### Crystals that contain zirconium and their calculated band gaps

We computed the band gaps of 11 crystals that contain zirconium with LDA (VWN) in FLEUR. The values are listed below. Before these calculations, the structures were relaxed with a different method, PBE+D3(BJ). The mean atomic mass is given for reference. It depends only on the formula and was not computed.

| crystal | mean atomic mass (u) | band gap (eV) |
|---|---|---|
| ZrTe2 (Pa-3) | 115.5 | 0.00 |
| ZrHfS4 (P-3m1) | 66.3 | 0.57 |
| Zr2PtSnS8 (C2/m) | 62.7 | 0.47 |
| Zr3VS8 (P2/m) | 48.4 | 0.00 |
| ZrSn4S10 (P-3m1) | 59.1 | 0.77 |
| ZrHfS4 (C2/m) | 66.3 | 0.58 |
| ZrHf3S8 (P2/m) | 73.6 | 0.60 |
| ZrSeS (P3m1) | 67.4 | 0.31 |
| ZrWS4 (P-6m2) | 67.2 | 0.00 |
| ZrSnS4 (C2/m) | 56.4 | 0.00 |
| ZrTiTe4 (P2/m) | 108.2 | 0.00 |

Averaged over the 3 crystals that contain hafnium, the band gap is 0.58 eV. For the others, the mean is 0.19 eV. In this table, the band gap and the mean atomic mass show no clear relation to each other.